**Mean nearest-neighbour distance, formation energy and lattice parameter b of crystals of space group Cmmm that contain carbon**

This table holds calculated values for 10 crystals of space group Cmmm that contain carbon. It gives their mean nearest-neighbour distance, formation energy and lattice parameter b. r2SCAN in GPAW was used. Note on the mean atomic mass: it is taken from the formula. It was not calculated.

| crystal | mean nearest-neighbour distance (Å) | formation energy (eV/atom) | mean atomic mass (u) | b (Å) |
|---|---|---|---|---|
| Ti4CN3 | 2.12 | −1.7265 | 31 | 8.5269 |
| Zr3HfC2N2 | 2.30 | −1.5654 | 63 | 9.2470 |
| Ti2CN | 2.13 | −1.5151 | 30 | 12.8590 |
| TiTa3C4 | 2.21 | −0.8507 | 80 | 8.8744 |
| ZrTa3C4 | 2.24 | −0.8420 | 85 | 9.0393 |
| HfTaNb2C4 | 2.24 | −0.8365 | 74 | 9.0310 |
| Ta3NbC4 | 2.23 | −0.7285 | 85 | 8.9226 |
| NbV3C4 | 2.10 | −0.5561 | 37 | 8.4879 |
| NbAl3C4 | 2.15 | 0.1437 | 28 | 8.6144 |
| NbSi3C4 | 2.05 | 0.4194 | 28 | 8.3631 |

The lattice parameter b is largest for Ti2CN (12.8590 Å) and smallest for NbSi3C4 (8.3631 Å). The lattice parameter b and the mean nearest-neighbour distance tend to rise together. A larger lattice parameter b mostly goes with a larger mean nearest-neighbour distance. Compare Ti2CN and HfTaNb2C4. Ti2CN has a larger lattice parameter b, 12.8590 Å against 9.0310 Å. Yet its mean nearest-neighbour distance is smaller, 2.13 Å against 2.24 Å. Mean lattice parameter b of the 3 crystals that contain nitrogen: 10.2110 Å. Mean lattice parameter b of the others: 8.7618 Å.